## Calculated defect formation energy and outward shift of the neighbours of point defects in crystals that contain selenium

Calculated values of defect formation energy and outward shift of the neighbours for 16 point defects in crystals that contain selenium are collected in the table. All calculations used PET-OMat-S+D3(BJ) and were run in UPET 0.3.1.

```
crystal	crystal structure	defect	defect formation energy (eV)	mean outward shift of neighbours (Å)
Se5S	C2	Se-on-S antisite, cell of 36 atoms	0.017	0.069
WMo3Se3S5	P3m1	W-on-Mo antisite (site 3 of 3), cell of 36 atoms	0.296	0.003
Sn2Se3S	Pm	Sn-on-S antisite, cell of 24 atoms	1.209	-0.021
Sn4SeS7	Pm	S vacancy (site 4 of 7), cell of 23 atoms	1.819	0.012
Sn2SeS3	P3m1	S vacancy (site 2 of 3), −1% biaxial strain in the (0001) plane, cell of 23 atoms	1.867	0.002
GaInSe2	P3m1	Se vacancy (site 2 of 4), cell of 31 atoms	2.064	-0.294
Cd2TeSe	R3m	Cd vacancy (next to 1 Se and 3 Te), cell of 27 atoms	2.223	-0.405
Cd8Te6SeS	Pmm2	Cd vacancy (next to 2 Se and 2 Te), cell of 31 atoms	2.295	-0.318
ZnCd3Se2S2	P3m1	S vacancy (next to 1 Cd and 3 Zn), cell of 31 atoms	3.006	-0.045
GaIn3Se3S	P3m1	Se vacancy (site 2 of 3), cell of 31 atoms	3.056	-0.193
W2Se3S	P3m1	Se vacancy (site 1 of 3), cell of 23 atoms	3.280	-0.056
W2Mo2SeS7	Pm	S vacancy (site 3 of 7), cell of 23 atoms	3.495	-0.016
Hf3Se5S	P3m1	S vacancy, cell of 35 atoms	4.198	0.062
Mo2Se3S	P3m1	Mo vacancy (next to 6 Se), cell of 23 atoms	4.857	-0.056
ZrHf2Se5S	P3m1	Zr vacancy, cell of 35 atoms	6.484	0.182
Hf2Se3S	P-3m1	Hf vacancy (next to 3 S and 3 Se), cell of 35 atoms	6.689	0.265
```

At the top of the defect formation energy scale stands the Hf vacancy in Hf2Se3S with 6.689 eV, at the bottom the Se-on-S antisite in Se5S with 0.017 eV. Ranked by defect formation energy, the crystals show no orderly sequence in outward shift of the neighbours. Averaged over the 3 crystals that contain hafnium, the defect formation energy is 5.790 eV, against 2.268 eV for the rest.